Electron affinity, ionisation energy and band gap of films that contain antimony

Calculations with PBEsol in GPAW with local orbitals give the electron affinity, ionisation energy and band gap of the 8 films that contain antimony listed in the table below.

| crystal | crystal structure | film | electron affinity (eV) | ionisation energy (eV) | band gap (eV) |
|---|---|---|---|---|---|
| Zn2Si2Sb2AsP(11-20) | – | 8 Å, P at the surface | 4.532 | 4.930 | 0.40 |
| LiSbTe2(100) | P-42_1m | 14.6 Å | 4.261 | 4.828 | 0.57 |
| AlIn2SbAs2(11-20) | P3m1 | 4.3 Å | 3.510 | 5.049 | 1.54 |
| InAlSb2(11-20) | P3m1 | 6.7 Å | 4.360 | 4.861 | 0.50 |
| Ga3InSbAs3(010) | Cm | 8.3 Å | 3.867 | 4.829 | 0.96 |
| In2SbAs(11-20) | R3m | 4.5 Å | 3.526 | 4.861 | 1.34 |
| AlBSbAs(11-20) | R3m | 7.7 Å | 4.283 | 4.885 | 0.60 |
| AlGaSbAs(11-20) | R3m | 8.4 Å | 3.981 | 4.812 | 0.83 |

Of all the crystals in the table, Zn2Si2Sb2AsP(11-20) has the largest electron affinity, 4.532 eV, and AlIn2SbAs2(11-20) the smallest, 3.510 eV. A larger band gap mostly goes together with a smaller electron affinity in this table, although some crystals depart from this. The tendency does not hold for AlBSbAs(11-20) and LiSbTe2(100). Here the crystal with the larger band gap, AlBSbAs(11-20) (0.60 eV against 0.57 eV), has the larger electron affinity: 4.283 eV against 4.261 eV.